# Formation energy, shear modulus and volume per atom for crystals of space group Immm: calculated values

Here we have 12 crystals of space group Immm. Their formation energy, shear modulus and volume per atom were computed with SevenNet-0, using SevenNet. The mean atomic mass column is not a result of the calculations but follows from the formula.

| crystal | formation energy (eV/atom) | mean atomic mass (u) | shear modulus (GPa) | volume per atom (Å³) |
|---|---|---|---|---|
| Na3Ag2F5 | −2.00 | 38.0 | 14.8 | 14.360 |
| Rb2NbAsP | −0.22 | 73.9 | 16.5 | 30.636 |
| Y2TaAs3O | −1.33 | 85.6 | 29.1 | 21.691 |
| Sc2TaNbO8 | −3.10 | 41.0 | 78.5 | 12.287 |
| YSc2In2N5 | −1.04 | 47.8 | 86.0 | 12.822 |
| Zr2Ti2CrN5 | −1.43 | 40.0 | 102.5 | 10.695 |
| YSc4N5 | −1.88 | 33.9 | 103.7 | 12.199 |
| SiGeSn2O8 | −1.84 | 38.8 | 107.0 | 10.686 |
| CrMo2B12 | −0.24 | 24.9 | 111.2 | 8.296 |
| Ti4TaN5 | −1.66 | 44.2 | 119.9 | 9.887 |
| HfSi2SnO8 | −2.49 | 40.1 | 124.6 | 10.236 |
| Ta2NbC3 | −0.61 | 81.8 | 131.3 | 11.321 |

- Looking at the shear modulus, Ta2NbC3 sits at the top with 131.3 GPa, while Na3Ag2F5 is at the bottom with 14.8 GPa.
- If you compare crystals two at a time, the one with the higher shear modulus mostly has the smaller volume per atom.
- The tendency does not hold for Ta2NbC3 compared with CrMo2B12. Although the shear modulus of Ta2NbC3 is higher, at 131.3 GPa against 111.2 GPa, its volume per atom of 11.321 Å³ is larger than the 8.296 Å³ of CrMo2B12.